For 15 crystals that contain gallium, the refractive index, Debye temperature, elastic constant C12 and shear modulus were calculated with PBE using VASP, and the results are collected in the following table.

```
crystal    structure  long-wavelength refractive index  elastic Debye temperature (K)  C12 (GPa)  shear modulus (GPa)
GaPO4            I-4                             1.563                         342.48      -7.72                   20
ZnGa2Se4         I-4                             2.776                         246.85      25.10                   24
ZnAlGaSe4        I-4                             2.632                         258.03      25.25                   24
Al2GaAs2P      I-4m2                             3.208                         395.25      25.68                   43
GaAlP2         P-4m2                             3.055                         472.65      28.25                   49
GaAlP2           R3m                             3.056                         473.66      48.08                   49
ScGaN2          P3m1                             2.571                         508.87     106.52                   58
ScAlGaN3        P3m1                             2.838                         771.58     122.61                  129
Sc2GaN3        P-3m1                             3.116                         673.67     123.04                  104
LaLuGa2O6     P4/mmm                             2.230                         493.24     125.68                   89
ScGa2BiO6         R3                             2.357                         427.44     130.45                   59
ScGaIn2O6      P-6m2                             2.163                         475.92     144.25                   64
LuGaIn2O6      P-6m2                             2.154                         389.44     151.89                   54
ScGa3O6           R3                             2.143                         572.66     155.69                   78
AlGa3O6           R3                             2.031                         646.86     158.05                   98
```

The Debye temperature ranges from 246.85 K for ZnGa2Se4 to 771.58 K for ScAlGaN3. Crystals with a higher Debye temperature tend to have a higher shear modulus as well, although the relation is not strict. The comparison of GaAlP2 (R3m) with ScGa2BiO6 runs against this pattern. Although GaAlP2 (R3m) has a higher Debye temperature (473.66 K versus 427.44 K), its shear modulus of 49 GPa is lower than that of ScGa2BiO6 (59 GPa). If the table is divided into the 3 crystals that contain nitrogen and the others, the mean Debye temperature of the two groups is 651.37 K and 432.87 K respectively. Not all of these crystals are necessarily obtainable in practice, since calculations like these cannot show that, and some exist only on paper.